**Effective electron mass, volume per atom and formation energy across a set of crystals of space group P4/mmm**

For 8 crystals of space group P4/mmm the table gives effective electron mass, volume per atom and formation energy. The numbers were calculated with HSE06, run in VASP.

<table>
<tr><th>crystal</th><th>electron mass (mₑ)</th><th>volume per atom (Å³)</th><th>formation energy (eV/atom)</th></tr>
<tr><td>LaLuAl2O6</td><td>0.454</td><td>10.280</td><td>−3.383</td></tr>
<tr><td>LaYAl2O6</td><td>0.455</td><td>10.348</td><td>−3.445</td></tr>
<tr><td>CeSnO4</td><td>0.307</td><td>12.041</td><td>−2.468</td></tr>
<tr><td>Sr2LiAuO4</td><td>0.940</td><td>13.948</td><td>−1.917</td></tr>
<tr><td>NaSr2AuO4</td><td>0.620</td><td>14.826</td><td>−1.822</td></tr>
<tr><td>NaMg4As2P</td><td>0.375</td><td>23.530</td><td>−0.660</td></tr>
<tr><td>KMg4As2P</td><td>0.389</td><td>24.779</td><td>−0.745</td></tr>
<tr><td>CsRbPb2Br6</td><td>0.221</td><td>42.154</td><td>−1.421</td></tr>
</table>

Sort by formation energy and the volume per atom mostly climbs along, though a few crystals step out of line. Compare NaMg4As2P and CsRbPb2Br6. The formation energy of NaMg4As2P is higher (−0.660 eV/atom against −1.421 eV/atom), but its volume per atom is smaller (23.530 Å³ against 42.154 Å³).

The largest volume per atom belongs to CsRbPb2Br6, at 42.154 Å³, and the smallest volume per atom to LaLuAl2O6, at 10.280 Å³. Averaged over the 5 crystals that contain oxygen, the volume per atom is 12.289 Å³, against 30.154 Å³ for the rest. These results do not settle whether every crystal here can be made. Some of them are only known on paper.